Here we have 9 crystals of three elements, and for each one the table lists the formation energy and maximum zone-centre phonon frequency without LO shift, all calculated with r2SCAN in the unnamed plane-wave code.

```
crystal,structure,formation energy (eV/atom),"max. phonon at Γ, no LO shift (cm⁻¹)"
AlInBi2,Amm2,0.109,169.01
Ga7BAs8,Pm,-0.359,554.04
ZrCdO3,cubic perovskite,-2.368,623.86
ZrTiO4,C2/m,-3.469,851.98
Li2MnN2,P-3m1,-0.641,688.06
Co2NiSi6,P-3m1,-0.427,418.15
GaFe2Pt,F-43m,-0.315,225.66
ZnCd3S4,I-42m,-0.862,301.60
NiAgSn,I4/mmm,0.054,203.26
```

If we look down the formation energy column, AlInBi2 has the highest formation energy, 0.109 eV/atom, while ZrTiO4 has the lowest formation energy, −3.469 eV/atom. Most of the time, the crystal with the higher maximum zone-centre phonon frequency without LO shift is the one with the lower formation energy. Not every pair fits. With 554.04 cm⁻¹, Ga7BAs8 has a higher maximum zone-centre phonon frequency without LO shift than ZnCd3S4 (301.60 cm⁻¹), and still its formation energy of −0.359 eV/atom is higher than that of ZnCd3S4, −0.862 eV/atom.